Minimum optical phonon frequency and mean nearest-neighbour distance of crystals that contain lead

For 8 crystals that contain lead, the table gives the minimum optical phonon frequency and mean nearest-neighbour distance as calculated with PET-OMAD-S using UPET. No calculation is needed for the mean atomic mass, which the formula fixes.

```
crystal        structure  min. optical phonon at Γ (cm⁻¹)  mean nearest-neighbour distance (Å)  mean atomic mass (u)
Li2PbPN           P4/mmm                           -107.2                                 2.25                  53.2
ScPb2SbS6          Fm-3m                           -169.4                                 2.64                  77.3
GeSn4PbSe6          C2/m                            -42.3                                 2.90                 102.4
Zn3Pb3Se5S          P3m1                            -25.5                                 2.59                 103.7
Na2SnPbI6         P4/mmm                            -85.1                                 3.31                 113.3
CdPb2Se3           P-3m1                             47.2                                 2.94                 127.3
NbRhPb      half-Heusler                            162.0                                 2.69                 134.3
Ge2SnPb2             R3m                             10.1                                 2.70                 135.7
```

At 162.0 cm⁻¹, the minimum optical phonon frequency of NbRhPb is the highest in the table. That of ScPb2SbS6, at -169.4 cm⁻¹, is the lowest. As a rule, the minimum optical phonon frequency is higher where the mean atomic mass is higher, with some exceptions. One exception is ScPb2SbS6. It has a higher mean atomic mass than Li2PbPN, 77.3 u against 53.2 u, but a lower minimum optical phonon frequency, -169.4 cm⁻¹ against -107.2 cm⁻¹. For NbRhPb and Ge2SnPb2, the mean atomic mass is close, at 134.3 u and 135.7 u. The minimum optical phonon frequency, at 162.0 cm⁻¹ and 10.1 cm⁻¹, is not. A negative phonon frequency in this table represents an imaginary mode. The structure with such a mode is not stable in its present form.